For each of 9 point defects in crystals that contain tantalum, the table gives the substitution energy, change in volume per atom and distance to the site's neighbours as calculated with PBE in VASP.

| crystal | crystal structure | defect | substitution energy (eV) | change in volume (%) | mean distance to neighbours (Å) |
|---|---|---|---|---|---|
| TaNb2CN2 | P3m1 | F-doped, cell of 24 atoms | -1.33 | 0.728 | 2.327 |
| Ta3Sn | Pm-3n | Ti-doped, cell of 32 atoms | -0.26 | -0.165 | 3.094 |
| Ta2Al5Ag | P4/mmm | Pb-doped, cell of 32 atoms | -0.09 | 1.088 | 2.922 |
| TiTaC2 | P4/mmm | Zr-doped, cell of 32 atoms | -0.02 | 1.097 | 2.254 |
| TaW2Si6 | C2/m | Mn-doped, cell of 27 atoms | 0.41 | -1.415 | 2.596 |
| Ta | bcc | In-doped, cell of 32 atoms | 0.50 | 0.472 | 2.945 |
| HfTaV4 | F-43m | Ti-doped, cell of 24 atoms | 0.55 | -0.034 | 3.031 |
| ZrTa4C5 | R-3m | Mn-doped, cell of 40 atoms | 3.45 | -1.270 | 2.239 |
| TaNbO5 | Pmn2_1 | As-doped, cell of 28 atoms | 6.57 | 8.651 | 2.442 |

No clear relation between distance to the site's neighbours and substitution energy appears in this table. The substitution energy ranges from -1.33 eV for F-doped TaNb2CN2 to 6.57 eV for As-doped TaNbO5. Similar distance to the site's neighbours does not imply similar substitution energy: Zr-doped TiTaC2 and Mn-doped ZrTa4C5 have values of distance to the site's neighbours of 2.254 Å and 2.239 Å, yet values of substitution energy of -0.02 eV and 3.45 eV. Energies are for neutral defects. Atoms removed or added are exchanged with the pure elements.